Crystals of space group P4/nmm that contain chlorine compared by density and lattice parameter a

Calculations with MACE-MPA-0 in MACE 0.3.16 supplied the density and lattice parameter a shown for the 15 crystals of space group P4/nmm that contain chlorine in this table. The column of mean atomic masses is derived from the formulas and is independent of the calculations.

```
crystal   mean atomic mass (u)  density (g/cm³)   a (Å)
BaMgBiCl                 101.5            4.546  5.7508
CsAgCl2                   77.9            3.851  5.1528
BaMgAsCl                  68.0            3.908  5.1034
BaBrCl                    84.2            4.112  4.9686
CsLiCl2                   52.7            2.961  4.9421
BaMgPCl                   57.0            3.538  4.9159
CsCuCl2                   66.8            3.861  4.8771
BaClF                     63.9            4.352  4.4339
BaHCl                     57.9            4.067  4.3918
PbClF                     87.2            6.798  4.1858
SrClF                     47.4            3.853  4.1239
LaClO                     63.5            5.385  4.1203
CeClO                     63.9            5.643  4.0382
YClO                      46.8            4.601  3.9794
CaClF                     31.5            3.005  3.9050
```

On the whole, the mean atomic mass follows the lattice parameter a. Where the lattice parameter a is larger, the mean atomic mass is usually higher too. Compare CsLiCl2 with PbClF. The former has the larger lattice parameter a, 4.9421 Å against 4.1858 Å, but its mean atomic mass is lower, 52.7 u against 87.2 u. Another departure from the trend appears with BaMgPCl and CeClO. Although the lattice parameter a of BaMgPCl is larger (4.9159 Å compared with 4.0382 Å for CeClO), its mean atomic mass (57.0 u) is lower than that of CeClO (63.9 u). The crystals BaBrCl and CsLiCl2 have nearly the same lattice parameter a, 4.9686 Å and 4.9421 Å, but their mean atomic mass differs clearly, at 84.2 u and 52.7 u.